Computed band gap and lattice parameter a of crystals of space group P2 that contain oxygen

The table lists the band gap and lattice parameter a of 11 crystals of space group P2 that contain oxygen, which we calculate with PBE in CP2K 2026.2.

```
crystal	band gap (eV)	a (Å)
InCuW2O8	0.51	4.8737
ScCuW2O8	0.87	4.8142
TaNbAl2O8	3.25	4.5572
YScTaNbO8	3.62	5.0058
HfSi3O8	4.76	4.3951
GeSn3O8	0.61	4.7287
WSn3O8	0.68	5.0687
ZnCdW2O8	3.05	4.9135
AlCuW2O8	0.74	4.5900
HfTi2GeO8	2.78	5.4084
GaCuW2O8	0.49	4.6638
```

Sorting by the band gap leaves the lattice parameter a without any clear pattern. The lattice parameter a grows at every step of the series AlCuW2O8 4.5900 Å, GaCuW2O8 4.6638 Å, InCuW2O8 4.8737 Å. The table places HfTi2GeO8 at the top in lattice parameter a, with 5.4084 Å, and HfSi3O8 at the bottom, with 4.3951 Å.